For 14 crystals of space group Pmmm, the following table gives the Young's modulus and volume per atom as calculated with PET-OMat-S in UPET 0.3.1.

| crystal | Young's modulus (GPa) | volume per atom (Å³) |
|---|---|---|
| TiAlB4 | 429.18 | 8.50 |
| Mn6CuPt5 | 143.25 | 14.77 |
| Ta3Si5 | 238.03 | 15.47 |
| Ta3WO8 | 211.83 | 12.23 |
| MnFe3Ni2Pt2 | 187.78 | 12.82 |
| Al4NiPtIrRu | 222.06 | 13.44 |
| K3NaH4 | 27.60 | 20.89 |
| HfNbSi2 | 155.13 | 16.78 |
| HfNbSiGe | 128.91 | 17.49 |
| TiTaAlRu | 166.13 | 15.60 |
| Mn2AlGa | 196.45 | 13.28 |
| CoNiMo2 | 269.19 | 13.01 |
| LiLaCdAs2 | 71.23 | 22.23 |
| Y3Sc4InN8 | 284.18 | 12.99 |

Crystals with a larger volume per atom tend to have a lower Young's modulus, though the relation is not strict. Ta3Si5 and MnFe3Ni2Pt2 go against this tendency: Ta3Si5 has the larger volume per atom (15.47 Å³ against 12.82 Å³), yet its Young's modulus is higher (238.03 GPa against 187.78 GPa). Another exception appears with CoNiMo2 and Ta3WO8. The volume per atom of CoNiMo2 is larger, 13.01 Å³ compared with 12.23 Å³ for Ta3WO8, but its Young's modulus (269.19 GPa) is higher than that of Ta3WO8 (211.83 GPa). The volume per atom ranges from 8.50 Å³ for TiAlB4 to 22.23 Å³ for LiLaCdAs2.